**Change in volume per atom, distance to the site's neighbours and substitution energy in chromium-doped crystals**

The table below lists 8 chromium-doped crystals. For each crystal it gives the change in volume per atom, distance to the site's neighbours and substitution energy. All values were calculated with SevenNet-0 in SevenNet.

```
crystal    crystal structure                      defect  change in volume (%)  mean distance to neighbours (Å)  substitution energy (eV)
SnSeS                   Imma  Cr-doped, cell of 24 atoms                  -2.4                            2.465                    -0.684
WSiC2                 P6_3mc  Cr-doped, cell of 32 atoms                  -1.8                            1.998                    -0.517
Cu2ZnSnS4                I-4  Cr-doped, cell of 32 atoms                  -2.1                            2.269                    -0.196
FeCo2Ni               P4/mmm  Cr-doped, cell of 32 atoms                  -0.1                            2.479                    -0.105
WMo2               CdI2 type  Cr-doped, cell of 27 atoms                  -0.9                            2.696                     0.029
Ni3S4                  Fd-3m  Cr-doped, cell of 28 atoms                   1.0                            2.194                     0.191
Nb3Sn                  Pm-3n  Cr-doped, cell of 32 atoms                  -0.7                            3.070                     0.556
ZnS                 wurtzite  Cr-doped, cell of 36 atoms                   0.4                            2.370                     1.065
```

Which crystal has the largest change in volume per atom? The answer is Cr-doped Ni3S4, with 1.0 %. The smallest change in volume per atom is found for Cr-doped SnSeS, with -2.4 %. Now compare the change in volume per atom with the substitution energy. Crystals with a larger change in volume per atom mostly have a higher substitution energy as well. This is a tendency, not a strict rule. Not every crystal follows this trend. Compare Cr-doped WSiC2 with Cr-doped Cu2ZnSnS4. Cr-doped WSiC2 has the larger change in volume per atom of the two, -1.8 % against -2.1 %. Yet its substitution energy is lower, -0.517 eV against -0.196 eV. Let us compare averages. The 3 crystals that contain tin have a mean change in volume per atom of -1.7 %. The rest have a mean change in volume per atom of -0.3 %. All defects here are neutral. Their energies assume that atoms are exchanged with the pure elements.